**Calculated values of basal-plane lattice thermal conductivity at 300 K, heat capacity at 300 K and mean nearest-neighbour distance across crystals of space group R-3m**

Using UPET at the PET-OMAD-S level, we calculated the basal-plane lattice thermal conductivity at 300 K, heat capacity at 300 K and mean nearest-neighbour distance of 14 crystals of space group R-3m. The results are tabulated below.

```json
[
  {"crystal": "Ba2PCl", "basal-plane lattice thermal conductivity at 300 K (W/(m K))": 2.0, "isobaric heat capacity at 300 K (J/(K·mol of atoms))": 25.0, "mean nearest-neighbour distance (Å)": 3.1958},
  {"crystal": "YTlTe2", "basal-plane lattice thermal conductivity at 300 K (W/(m K))": 1.2, "isobaric heat capacity at 300 K (J/(K·mol of atoms))": 25.2, "mean nearest-neighbour distance (Å)": 3.1417},
  {"crystal": "RbLaSe2", "basal-plane lattice thermal conductivity at 300 K (W/(m K))": 2.0, "isobaric heat capacity at 300 K (J/(K·mol of atoms))": 24.7, "mean nearest-neighbour distance (Å)": 3.1319},
  {"crystal": "KLaS2", "basal-plane lattice thermal conductivity at 300 K (W/(m K))": 2.0, "isobaric heat capacity at 300 K (J/(K·mol of atoms))": 23.9, "mean nearest-neighbour distance (Å)": 2.9798},
  {"crystal": "KBiS2", "basal-plane lattice thermal conductivity at 300 K (W/(m K))": 2.4, "isobaric heat capacity at 300 K (J/(K·mol of atoms))": 24.6, "mean nearest-neighbour distance (Å)": 2.9156},
  {"crystal": "K4HgP2", "basal-plane lattice thermal conductivity at 300 K (W/(m K))": 0.9, "isobaric heat capacity at 300 K (J/(K·mol of atoms))": 25.0, "mean nearest-neighbour distance (Å)": 2.8876},
  {"crystal": "RbYS2", "basal-plane lattice thermal conductivity at 300 K (W/(m K))": 4.7, "isobaric heat capacity at 300 K (J/(K·mol of atoms))": 24.1, "mean nearest-neighbour distance (Å)": 2.8758},
  {"crystal": "RbLuS2", "basal-plane lattice thermal conductivity at 300 K (W/(m K))": 3.1, "isobaric heat capacity at 300 K (J/(K·mol of atoms))": 24.4, "mean nearest-neighbour distance (Å)": 2.8410},
  {"crystal": "InTlS2", "basal-plane lattice thermal conductivity at 300 K (W/(m K))": 1.4, "isobaric heat capacity at 300 K (J/(K·mol of atoms))": 24.5, "mean nearest-neighbour distance (Å)": 2.7684},
  {"crystal": "RbTlO2", "basal-plane lattice thermal conductivity at 300 K (W/(m K))": 4.2, "isobaric heat capacity at 300 K (J/(K·mol of atoms))": 23.1, "mean nearest-neighbour distance (Å)": 2.4545},
  {"crystal": "ScGaN2", "basal-plane lattice thermal conductivity at 300 K (W/(m K))": 11.6, "isobaric heat capacity at 300 K (J/(K·mol of atoms))": 19.7, "mean nearest-neighbour distance (Å)": 2.1631},
  {"crystal": "InAlN2", "basal-plane lattice thermal conductivity at 300 K (W/(m K))": 10.9, "isobaric heat capacity at 300 K (J/(K·mol of atoms))": 19.8, "mean nearest-neighbour distance (Å)": 2.1349},
  {"crystal": "ScAlN2", "basal-plane lattice thermal conductivity at 300 K (W/(m K))": 24.2, "isobaric heat capacity at 300 K (J/(K·mol of atoms))": 18.2, "mean nearest-neighbour distance (Å)": 2.1098},
  {"crystal": "Al4C3", "basal-plane lattice thermal conductivity at 300 K (W/(m K))": 23.6, "isobaric heat capacity at 300 K (J/(K·mol of atoms))": 16.9, "mean nearest-neighbour distance (Å)": 1.9667}
]
```

On the whole, the basal-plane lattice thermal conductivity at 300 K tends to fall as the heat capacity at 300 K rises. The tendency does not hold for Ba2PCl and InTlS2. The heat capacity at 300 K is 25.0 J/(K·mol of atoms) for Ba2PCl and 24.5 J/(K·mol of atoms) for InTlS2, while the basal-plane lattice thermal conductivity at 300 K is 2.0 W/(m K) and 1.4 W/(m K) respectively, so the basal-plane lattice thermal conductivity at 300 K of Ba2PCl is higher.

YTlTe2 tops the table for heat capacity at 300 K with 25.2 J/(K·mol of atoms), while Al4C3 comes last with 16.9 J/(K·mol of atoms). The 3 crystals that contain aluminium have a mean heat capacity at 300 K of 18.3 J/(K·mol of atoms), compared with 24.0 J/(K·mol of atoms) for the rest.